# Crystals that contain mercury and their calculated band gap and elastic constant C12

Calculated values of the band gap and elastic constant C12 are reported for 6 crystals that contain mercury. All calculations were performed with SIESTA at the vdW-DF-C09 level.

\begin{tabular}{lrr}
\hline
crystal & band gap (eV) & C12 (GPa) \\
\hline
HgCl2 (R-3m) & 2.16 & 28.46 \\
Cs2HgTe (Heusler) & 1.96 & 19.18 \\
Cs2HgSe (Heusler) & 1.84 & 22.16 \\
Cs2HgS (Heusler) & 1.82 & 23.35 \\
MgHgO2 (R-3m) & 1.69 & 47.47 \\
HgSe (zinc blende) & 0.00 & 49.79 \\
\hline
\end{tabular}

In most cases, the band gap is smaller where the elastic constant C12 is higher. This tendency is not followed by HgCl2 and Cs2HgSe. Although the elastic constant C12 of HgCl2 is higher (28.46 GPa against 22.16 GPa), its band gap of 2.16 eV is larger than the 1.84 eV of Cs2HgSe. The elastic constant C12 decreases monotonically in the series Cs2HgS 23.35 GPa, Cs2HgSe 22.16 GPa, Cs2HgTe 19.18 GPa, which differs only in one element taken from successive periods of the same group.